**Computed effective hole mass and band gap for a set of crystals that contain oxygen**

Values of effective hole mass and band gap are given for 8 crystals that contain oxygen. They were obtained from SCAN calculations run in VASP. Structures: relaxed with PBEsol prior to these calculations. Unlike the other columns, the mean atomic mass requires no calculation beyond the formula.

<table>
<tr><th>crystal</th><th>structure</th><th>hole mass (mₑ)</th><th>mean atomic mass (u)</th><th>band gap (eV)</th></tr>
<tr><td>HfGeO4</td><td>Pmmn</td><td>1.45</td><td>52.5</td><td>1.62</td></tr>
<tr><td>LiSn2BiO6</td><td>R3</td><td>1.77</td><td>54.9</td><td>2.42</td></tr>
<tr><td>HfSnPb2O6</td><td>I4mm</td><td>0.69</td><td>80.8</td><td>2.73</td></tr>
<tr><td>Ba3Hf2TiO9</td><td>P-3m1</td><td>1.18</td><td>64.1</td><td>3.08</td></tr>
<tr><td>HfTi3O8</td><td>P2</td><td>1.49</td><td>37.5</td><td>3.15</td></tr>
<tr><td>TaNbB2O8</td><td>I-4m2</td><td>1.84</td><td>35.3</td><td>3.43</td></tr>
<tr><td>ZrTiO4</td><td>P2_1/m</td><td>2.06</td><td>33.8</td><td>3.52</td></tr>
<tr><td>TiGe2O6</td><td>C2</td><td>3.82</td><td>32.1</td><td>4.53</td></tr>
</table>

- The table shows a broad inverse relation between effective hole mass and mean atomic mass: a larger effective hole mass usually accompanies a lower mean atomic mass.
- An exception is LiSn2BiO6: its effective hole mass is larger than that of HfGeO4 (1.77 mₑ against 1.45 mₑ), yet its mean atomic mass is higher (54.9 u against 52.5 u).
- For the 4 members that contain hafnium, the mean effective hole mass is 1.20 mₑ. For all other members it is 2.37 mₑ.